Computed maximum gap near the Fermi level and maximum atomic spin moment for silicon vacancies in crystals that contain oxygen

Values for maximum gap near the Fermi level and maximum atomic spin moment of 9 silicon vacancies in crystals that contain oxygen come from PBEsol calculations run in GPAW.

| crystal | crystal structure | defect | max. gap near the Fermi level (eV) | max. spin moment of an atom (μB) |
|---|---|---|---|---|
| SiGeO4 | C222_1 | Si vacancy, cell of 23 atoms | 2.10 | 0.60 |
| Si2CO6 | C2 | Si vacancy, cell of 35 atoms | 4.94 | 0.55 |
| ScInSi2O7 | C2 | Si vacancy, cell of 32 atoms | 2.77 | 0.53 |
| SiO2 | C222_1 | Si vacancy, cell of 35 atoms | 2.37 | 0.52 |
| MgZnSiO4 | Imma | Si vacancy, cell of 27 atoms | 2.32 | 0.45 |
| NbInSi2O8 | I-4m2 | Si vacancy (site 2 of 2), cell of 35 atoms | 2.61 | 0.45 |
| HfSi2GeO8 | I-4 | Si vacancy (site 1 of 2), cell of 23 atoms | 2.74 | 0.42 |
| Si3Bi4O12 | I-43d | Si vacancy, cell of 37 atoms | 3.43 | 0.41 |
| SnSiO4 | Cmmm | Si vacancy, +1.5% biaxial strain in the (001) plane, cell of 23 atoms | 2.06 | 0.36 |

In this set, the maximum gap near the Fermi level shows no clear trend with the maximum atomic spin moment. The maximum atomic spin moment ranges from 0.36 μB for the Si vacancy in SnSiO4 to 0.60 μB for the Si vacancy in SiGeO4.